# Minimum optical phonon frequency and bulk modulus across crystals that contain bismuth

The table lists the minimum optical phonon frequency and bulk modulus of 9 crystals that contain bismuth, calculated with PBEsol in GPAW 26.7.0.

| crystal | structure | min. optical phonon at Γ (cm⁻¹) | bulk modulus (GPa) |
|---|---|---|---|
| AgPd2Bi | Heusler | 106 | 132.9 |
| AuPd2Bi | Heusler | 101 | 145.6 |
| LiPd2Bi | Heusler | 93 | 101.6 |
| Na6BiP | P-6m2 | 53 | 21.4 |
| Al2InBiP2 | Cm | 50 | 63.9 |
| CsBiS2 | R-3m | 44 | 41.2 |
| Al2BiAs | P3m1 | 41 | 54.4 |
| BaSrBi | Imm2 | 39 | 26.6 |
| AlGa2Bi3 | I-4m2 | 34 | 43.1 |

- As the bulk modulus rises, the minimum optical phonon frequency mostly rises too, though not in every case.
- Compare Al2BiAs and Na6BiP: Al2BiAs has the higher bulk modulus, 54.4 GPa against 21.4 GPa, yet its minimum optical phonon frequency of 41 cm⁻¹ is lower than the 53 cm⁻¹ found for Na6BiP.
- The highest bulk modulus in the table belongs to AuPd2Bi (145.6 GPa), the lowest to Na6BiP (21.4 GPa).
- Averaged over the 3 entries that contain palladium, the bulk modulus is 126.7 GPa. For the rest it is 41.8 GPa.